The table lists net spin moment per atom, formation energy, degree of spin polarisation near the Fermi level and density of states near the Fermi level for 7 crystals that contain cobalt. All values were calculated with LDA in SIESTA 5.4.2.

| crystal | net moment per atom (μB) | formation energy (eV/atom) | degree of spin polarisation (%) | DOS within 0.2 eV of the Fermi level (states/eV per atom) |
|---|---|---|---|---|
| CoCu2 (fluorite) | 0.45 | 0.877 | 75 | 1.799 |
| ZnCoTe2 (R3m) | 0.25 | 0.230 | 5 | 0.789 |
| AlCo2Ag3 (P2/m) | 0.23 | 0.182 | 61 | 1.034 |
| CoNi2Cu (P2/m) | 0.62 | 0.085 | 67 | 1.313 |
| Co5Cu (C2/m) | 1.24 | 0.067 | 57 | 1.038 |
| CoNiPt2Si2 (R-3m) | 0.29 | -0.195 | 55 | 0.780 |
| MnCoB2 (I-4m2) | 0.33 | -0.529 | 42 | 0.658 |

A higher density of states near the Fermi level mostly goes with a higher formation energy here. The trend is not followed by CoNi2Cu and ZnCoTe2. The density of states near the Fermi level of CoNi2Cu is higher (1.313 states/eV per atom, against 0.789 states/eV per atom for ZnCoTe2), while the formation energy of CoNi2Cu, at 0.085 eV/atom, is lower than the 0.230 eV/atom of ZnCoTe2. A mean formation energy of 0.343 eV/atom is found for the 3 crystals that contain copper, against -0.078 eV/atom for the rest. The highest formation energy is found for CoCu2 (0.877 eV/atom), the lowest for MnCoB2 (-0.529 eV/atom).